Calculated minimum direct gap and effective hole mass of crystals of three elements

For 11 crystals of three elements, the minimum direct gap and effective hole mass were computed with r2SCAN+rVV10, using VASP. The results are given in the table. The crystal structures had been relaxed with PBE+D3(BJ) before these calculations. The mean atomic mass in the table is not a result of the calculations. It follows directly from the formula.

| crystal | minimum direct gap (eV) | hole mass (mₑ) | mean atomic mass (u) |
|---|---|---|---|
| Ga2TeSe (P-6m2) | 0.51 | 0.2 | 87 |
| Hf2Se3S (Cm) | 0.72 | 0.3 | 104 |
| Ga2SeS (P3m1) | 1.55 | 0.3 | 63 |
| Hf2SeS3 (Cm) | 1.01 | 0.4 | 89 |
| WMoS4 (R3m) | 1.68 | 0.6 | 68 |
| W2TeS3 (Pmn2_1) | 1.28 | 0.8 | 99 |
| Mo2Se3S (Cm) | 1.40 | 0.8 | 77 |
| WMo3Se8 (Pmm2) | 1.17 | 0.8 | 92 |
| MoTeSe (R3m) | 1.43 | 1.0 | 101 |
| Li4I3Cl (P3m1) | 4.93 | 1.1 | 55 |
| LaBiO3 (Pmm2) | 2.00 | 3.4 | 79 |

The minimum direct gap ranges from 0.51 eV for Ga2TeSe to 4.93 eV for Li4I3Cl. The effective hole mass and the minimum direct gap tend to go together in this table: a larger effective hole mass usually comes with a larger minimum direct gap. The trend does not hold for WMo3Se8 and Ga2SeS. The effective hole mass is 0.8 mₑ for WMo3Se8 and 0.3 mₑ for Ga2SeS, while the minimum direct gap is 1.17 eV and 1.55 eV respectively, so the minimum direct gap of WMo3Se8 is smaller. Likewise, W2TeS3 has a larger effective hole mass than WMoS4 (0.8 mₑ and 0.6 mₑ), but its minimum direct gap is smaller than that of WMoS4: 1.28 eV for W2TeS3 compared with 1.68 eV for WMoS4.